Point defects in crystals that contain oxygen: calculated defect formation energy and gap between filled and empty levels

Using PBE in VASP 6.6.1, we computed the defect formation energy and gap between filled and empty levels of 11 point defects in crystals that contain oxygen. The table summarizes what came out.

```
crystal     crystal structure                                               defect  defect formation energy (eV)  gap between filled and empty levels (eV)
ZrHf3O8                 I-42m    Zr-on-Hf antisite (site 1 of 2), cell of 24 atoms                         0.278                                      4.35
HfGe2SnO8                 I-4                     H interstitial, cell of 25 atoms                         1.459                                      0.00
In2Ge2O7                 C2/m                    Ge interstitial, cell of 34 atoms                         2.866                                      0.18
ZnAl4CdO8               F-43m                     H interstitial, cell of 29 atoms                         2.894                                      0.00
Y2TaNbO8                   C2                    Nb interstitial, cell of 25 atoms                         3.508                                      0.25
SiGe3O8                  Immm            O vacancy (site 3 of 3), cell of 35 atoms                         4.285                                      1.49
Mg3Zn2O5                 C2/m  O vacancy (next to 3 Mg and 3 Zn), cell of 29 atoms                         4.830                                      2.34
LaFeO3                   R-3c                         La vacancy, cell of 29 atoms                         8.572                                      0.00
La3Al2GaO9              P-3m1           La vacancy (site 1 of 2), cell of 44 atoms                        11.383                                      0.00
TaNbO5                     Cm                         Ta vacancy, cell of 27 atoms                        13.293                                      0.00
TiSiO4                  F-43m                         Ti vacancy, cell of 23 atoms                        16.672                                      0.40
```

In this table, defect formation energy and gap between filled and empty levels show no clear relation to each other. For the 3 crystals that contain germanium, the mean defect formation energy comes to 2.870 eV. For all others it comes to 7.679 eV.

We consider neutral defects only, and the energies assume atoms are exchanged with the pure elements.